Listed below are 9 crystals that contain lithium with their mean nearest-neighbour distance and formation energy, as calculated with PBE in VASP. Mean atomic masses were taken from the composition given by each formula and were not part of the calculated results.

| crystal | structure | mean nearest-neighbour distance (Å) | mean atomic mass (u) | formation energy (eV/atom) |
|---|---|---|---|---|
| LiPt3 | Cu3Au type | 2.741 | 148.0 | -0.42 |
| LiIn2Cu3 | P6_3/mmc | 2.542 | 71.2 | 0.07 |
| LiGa2Ru | Heusler | 2.627 | 61.9 | -0.33 |
| LiZr4AlC2 | P-6m2 | 2.512 | 52.9 | -0.54 |
| Li3Cu5 | P3m1 | 2.592 | 42.3 | 0.01 |
| SrLi2TaNbO7 | P4/mmm | 2.048 | 40.6 | -2.77 |
| Li2Ti | P6_3/mmc | 2.727 | 20.6 | 0.38 |
| NaLiSO4 | P6_3 | 1.685 | 18.0 | -1.85 |
| NaLiN2O6 | R-3 | 1.476 | 15.4 | -0.97 |

Li2Ti showed the highest formation energy in the table (0.38 eV/atom), while the lowest formation energy, -2.77 eV/atom, was found for SrLi2TaNbO7. Crystals with a higher formation energy tended to have a larger mean nearest-neighbour distance as well. Not every crystal followed this tendency. LiIn2Cu3, with a formation energy of 0.07 eV/atom, had a higher formation energy than LiPt3 (-0.42 eV/atom), yet its mean nearest-neighbour distance of 2.542 Å was smaller than the 2.741 Å of LiPt3. NaLiN2O6 and SrLi2TaNbO7 likewise did not follow the tendency: with -0.97 eV/atom against -2.77 eV/atom, NaLiN2O6 had the higher formation energy, while its mean nearest-neighbour distance was smaller, at 1.476 Å against 2.048 Å for SrLi2TaNbO7. The 3 crystals that contain oxygen had a mean formation energy of -1.86 eV/atom, the others a mean of -0.14 eV/atom.